Here we have 8 crystals that contain tellurium. Their elastic constant C12 and mean nearest-neighbour distance were computed with PBE, using VASP. The mean atomic mass column is not a result of the calculations but follows from the formula.

```
crystal	structure	mean atomic mass (u)	C12 (GPa)	mean nearest-neighbour distance (Å)
TiPbTeO2	P4/mmm	82.93	140.86	2.378
ZnHgSiTe4	I-4	114.92	12.64	2.618
MgCd3Te2S2	P3m1	85.11	32.63	2.633
Li2CdSiTe4	I-4	83.10	17.78	2.647
MgCd3Te4	P3m1	108.99	28.49	2.849
Li3TlTe3	Pm-3m	86.86	14.06	3.012
InTlTe2	I4/mcm	143.60	13.86	3.060
Sn2TeSe	R-3m	111.00	21.28	3.098
```

The highest elastic constant C12 in the table belongs to TiPbTeO2 (140.86 GPa), the lowest to ZnHgSiTe4 (12.64 GPa). There is a clear tendency in the table for a higher mean atomic mass to come with a lower elastic constant C12. Look at MgCd3Te4 and Li2CdSiTe4 to see that the rule is not strict: MgCd3Te4 has a higher mean atomic mass (108.99 u against 83.10 u), but a higher elastic constant C12 (28.49 GPa against 17.78 GPa). TiPbTeO2 and Li2CdSiTe4 have nearly the same mean atomic mass (82.93 u and 83.10 u), but clearly different elastic constants C12: 140.86 GPa against 17.78 GPa.